Calculations with PBEsol in the unnamed plane-wave code gave the basal-plane phonon-limited resistivity at 300 K, formation energy and bulk modulus of the 7 crystals that contain niobium shown below. Unlike the other columns, the mean atomic mass requires no calculation, only the formula.

```
crystal   structure  basal-plane phonon-limited resistivity at 300 K (μΩ cm)  mean atomic mass (u)  formation energy (eV/atom)  bulk modulus (GPa)
HfNbSi2      P4/mmm                                                       63                  81.9                       -0.41                 141
NbAlMo2      P4/mmm                                                       80                  77.9                       -0.05                 204
ZrNbN          P3m1                                                       38                  66.0                       -1.15                 212
TaNbC2        P-4m2                                                       20                  74.5                       -0.02                 228
Ta2NbMo3     P4/mmm                                                        4                 123.8                       -0.17                 243
Nb2RuMo      P4/mmm                                                       13                  95.7                       -0.22                 245
TaNbN        P4/nmm                                                       19                  96.0                       -0.82                 272
```

The basal-plane phonon-limited resistivity at 300 K and the bulk modulus broadly move in opposite directions across the table. Compare TaNbN and Ta2NbMo3. The basal-plane phonon-limited resistivity at 300 K is higher for TaNbN (19 μΩ cm) than for Ta2NbMo3 (4 μΩ cm), while the bulk modulus is higher for TaNbN (272 GPa) than for Ta2NbMo3 (243 GPa).

The 3 crystals that contain tantalum have a mean basal-plane phonon-limited resistivity at 300 K of 14 μΩ cm, against 48 μΩ cm for the others. Of all entries, NbAlMo2 has the highest basal-plane phonon-limited resistivity at 300 K, at 80 μΩ cm. Ta2NbMo3 has the lowest, at 4 μΩ cm.